# Mean nearest-neighbour distances for a set of crystals that contain carbon

The mean nearest-neighbour distances of 13 crystals that contain carbon were computed with PBE in VASP. The table collects the results. The mean atomic mass needs no calculation. It follows from the formula.

| crystal | structure | mean atomic mass (u) | mean nearest-neighbour distance (Å) |
|---|---|---|---|
| BC2O | P222_1 | 13 | 1.444 |
| Si2GeC3 | Imm2 | 27 | 1.837 |
| Si5GeC2 | Cm | 30 | 1.934 |
| Si3C2 | R3m | 22 | 1.938 |
| Si2C | P3m1 | 23 | 1.970 |
| Ta4NbWC2N4 | Imm2 | 90 | 2.086 |
| Ti4CrC5 | R-3m | 30 | 2.128 |
| Zr4Cr2C3N3 | P4mm | 46 | 2.129 |
| Ta4VC5 | R-3m | 83 | 2.201 |
| Ti6CrGeC4 | P-6m2 | 38 | 2.221 |
| Ta2CN | Imm2 | 97 | 2.235 |
| TiNb3Al2C2 | P-3m1 | 51 | 2.340 |
| NbRuC | P-62m | 69 | 2.341 |

- In general, a larger mean nearest-neighbour distance goes with a higher mean atomic mass, with some exceptions.
- Compare Ti6CrGeC4 and Ta4NbWC2N4. The mean nearest-neighbour distance is 2.221 Å for Ti6CrGeC4 and 2.086 Å for Ta4NbWC2N4. The mean atomic mass of Ti6CrGeC4, 38 u, is nevertheless lower than that of Ta4NbWC2N4, 90 u.
- At 2.341 Å, the mean nearest-neighbour distance of NbRuC is the largest in the set. The mean nearest-neighbour distance of BC2O is the smallest, at 1.444 Å.
- The mean nearest-neighbour distance of Ti6CrGeC4 (2.221 Å) is close to that of Ta2CN (2.235 Å). The mean atomic mass, however, is 38 u for Ti6CrGeC4 and 97 u for Ta2CN.

These calculations do not show whether all of these crystals can be made. Some exist only on paper.